This table holds calculated values of maximum zone-centre phonon frequency without LO shift, mean nearest-neighbour distance and density for 11 crystals that contain copper. The calculations used PET-OMat-S and were run in UPET. The mean atomic mass column is computed from the chemical formula alone.

<table>
<tr><th>crystal</th><th>structure</th><th>max. phonon at Γ, no LO shift (cm⁻¹)</th><th>mean nearest-neighbour distance (Å)</th><th>mean atomic mass (u)</th><th>density (g/cm³)</th></tr>
<tr><td>VCuI2F</td><td>P2/m</td><td>260.8</td><td>2.47</td><td>77.5</td><td>5.11</td></tr>
<tr><td>TaCu3S4</td><td>P-43m</td><td>411.5</td><td>2.34</td><td>62.5</td><td>4.91</td></tr>
<tr><td>LiCu2Sb2</td><td>I4/mmm</td><td>185.4</td><td>2.75</td><td>75.5</td><td>5.92</td></tr>
<tr><td>MgCuSbBr</td><td>P4/mmm</td><td>206.9</td><td>2.67</td><td>72.4</td><td>5.17</td></tr>
<tr><td>LuCuNCl</td><td>P3m1</td><td>618.3</td><td>2.14</td><td>72.0</td><td>6.80</td></tr>
<tr><td>Ni4CuSn2Sb</td><td>I4/mmm</td><td>226.6</td><td>2.52</td><td>82.2</td><td>8.11</td></tr>
<tr><td>In5Cu3Sn3Sb</td><td>Amm2</td><td>162.7</td><td>2.77</td><td>103.6</td><td>6.95</td></tr>
<tr><td>Al2Cu2Se3S</td><td>C2</td><td>394.5</td><td>2.34</td><td>56.3</td><td>4.40</td></tr>
<tr><td>CdCu3O4</td><td>P3m1</td><td>483.9</td><td>1.99</td><td>45.9</td><td>5.95</td></tr>
<tr><td>Al4Cu5Ir</td><td>C2/m</td><td>369.1</td><td>2.46</td><td>61.8</td><td>7.31</td></tr>
<tr><td>MgCuPCl</td><td>P4/mmm</td><td>358.8</td><td>2.44</td><td>38.6</td><td>3.63</td></tr>
</table>

At the top of the maximum zone-centre phonon frequency without LO shift range stands LuCuNCl with 618.3 cm⁻¹. At the bottom stands In5Cu3Sn3Sb with 162.7 cm⁻¹. As the maximum zone-centre phonon frequency without LO shift grows, the mean nearest-neighbour distance tends to fall, though not in every case. Compare LuCuNCl and CdCu3O4: the maximum zone-centre phonon frequency without LO shift is 618.3 cm⁻¹ for LuCuNCl and 483.9 cm⁻¹ for CdCu3O4, while the mean nearest-neighbour distance is 2.14 Å and 1.99 Å. Against the tendency, the mean nearest-neighbour distance of LuCuNCl is larger. The mean maximum zone-centre phonon frequency without LO shift is 195.4 cm⁻¹ for the 4 crystals that contain antimony and 413.8 cm⁻¹ for the remaining ones.